Calculated lattice parameter c, volume per atom, lattice parameter b and density across crystals of space group Pm

SIESTA was used to compute the lattice parameter c, volume per atom, lattice parameter b and density of 6 crystals of space group Pm with revPBE+D3(BJ). The table collects the results.

| crystal | c (Å) | volume per atom (Å³) | b (Å) | density (g/cm³) |
|---|---|---|---|---|
| Cd5HgTe3S3 | 10.6579 | 29.3 | 4.3999 | 5.86 |
| Cd5HgTe2SeS3 | 10.5522 | 28.5 | 4.3475 | 5.80 |
| Cd5HgTeSe2S3 | 10.4698 | 27.7 | 4.2945 | 5.73 |
| Cd5HgSe3S3 | 10.3686 | 26.9 | 4.2453 | 5.64 |
| AlInSbAs | 7.5014 | 28.6 | 4.3213 | 4.92 |
| Al2In2Sb2AsP | 7.4400 | 27.7 | 4.2716 | 4.74 |

The order by lattice parameter c matches the order by density without a single exception. Cd5HgTe3S3 has the largest lattice parameter c in the table, at 10.6579 Å. Al2In2Sb2AsP has the smallest, at 7.4400 Å. One caution applies. Some of these crystals exist only on paper, and calculations like these do not reveal which ones can be made.